**Computed band gaps for crystals that contain iodine**

The table lists the band gaps of 11 crystals that contain iodine, calculated with PBE in VASP. The geometries used here came from an earlier relaxation with PBEsol. The mean atomic mass was not a calculated result but followed from the formula.

```
crystal,structure,mean atomic mass (u),band gap (eV)
Cu5AuI6,P3m1,106,0.86
Rb5PI2,P4/mmm,89,0.55
Ca2IN,R-3m,55,2.24
BaI2,Pnma,130,3.25
Ba2IClF2,P4mm,79,4.47
Rb2PdI6,Fm-3m,115,0.00
CaTiAsI,Pmm2,72,0.00
InAg2IN2,I-4m2,81,0.00
Ba4ICl3F4,I4mm,72,4.72
Cs2GeI3Cl3,R3m,92,0.32
Mn2PI,R-3m,67,0.00
```

No clear relation between mean atomic mass and band gap showed up in this table. The mean band gap was 4.15 eV for the 3 crystals that contain barium, against 0.50 eV for the rest. The band gaps from PBE are, as usual for this method, smaller than measured ones.